# Calculated density of states near the Fermi level and volume per atom for crystals that contain aluminium

The table lists density of states near the Fermi level and volume per atom for 12 crystals that contain aluminium, calculated with PBEsol in Quantum ESPRESSO.

```
crystal,structure,DOS within 0.2 eV of the Fermi level (states/eV per atom),volume per atom (Å³)
Al4AsP3,R-3m,0.30,16.5
Al4Ni3Pt,P4/mmm,0.41,12.4
AlCuIrRu,P3m1,0.65,13.3
Al3GaAs2N2,R3m,0.17,15.9
AlSbP2,R3m,0.15,25.3
Ta3AlC4,Cmmm,0.28,10.6
TiAlNiRu,P4mm,0.36,13.1
Al5Rh4Ir,P4/m,0.27,13.2
Ba3Al2Sn2,Immm,0.39,34.6
Al4Ni3Cu2Ru,P3m1,0.49,13.4
Al3CoCu3,Imm2,0.39,12.4
Al2Ni,C2/m,0.34,13.2
```

- Ba3Al2Sn2 tops the table in volume per atom with 34.6 Å³, while Ta3AlC4 comes last with 10.6 Å³.
- Sorting the crystals by volume per atom leaves the densities of states near the Fermi level without a clear trend.
- AlCuIrRu and Al2Ni have nearly the same volume per atom (13.3 Å³ and 13.2 Å³) but clearly different densities of states near the Fermi level: 0.65 states/eV per atom and 0.34 states/eV per atom.

Not all of the crystals listed here are necessarily possible to make, and calculations of this kind cannot tell. Some exist only on paper.